Single layers and their calculated mean nearest-neighbour distance and work function

Using MS2 in GPAW, we obtain the mean nearest-neighbour distance and work function of 9 single layers. The table below lists the results.

<table>
<tr><th>crystal</th><th>mean nearest-neighbour distance (Å)</th><th>work function (eV)</th></tr>
<tr><td>NbO2</td><td>2.07</td><td>7.05</td></tr>
<tr><td>FeCl2</td><td>2.46</td><td>5.56</td></tr>
<tr><td>TaSe2</td><td>2.59</td><td>5.55</td></tr>
<tr><td>FeBr2</td><td>2.61</td><td>5.38</td></tr>
<tr><td>Ta2SiS2</td><td>2.50</td><td>5.21</td></tr>
<tr><td>FeI2</td><td>2.81</td><td>5.18</td></tr>
<tr><td>HfTe2</td><td>2.87</td><td>4.88</td></tr>
<tr><td>Ta2SiTe2</td><td>2.63</td><td>4.59</td></tr>
<tr><td>TaTe2</td><td>2.77</td><td>4.58</td></tr>
</table>

Crystals with a larger mean nearest-neighbour distance tend to have a smaller work function, though the relation is not strict. Compared with Ta2SiTe2, FeI2 has a larger mean nearest-neighbour distance, 2.81 Å against 2.63 Å, but a work function that is larger, 5.18 eV against 4.59 eV. The same happens for HfTe2 and TaTe2. Here HfTe2 has the larger mean nearest-neighbour distance of the two, 2.87 Å against 2.77 Å for TaTe2, and yet its work function is larger, at 4.88 eV compared with 4.58 eV. The work function is largest for NbO2, at 7.05 eV, and smallest for TaTe2, at 4.58 eV. Splitting the table, we find a mean work function of 4.68 eV for the 3 crystals that contain tellurium and of 5.65 eV for the rest.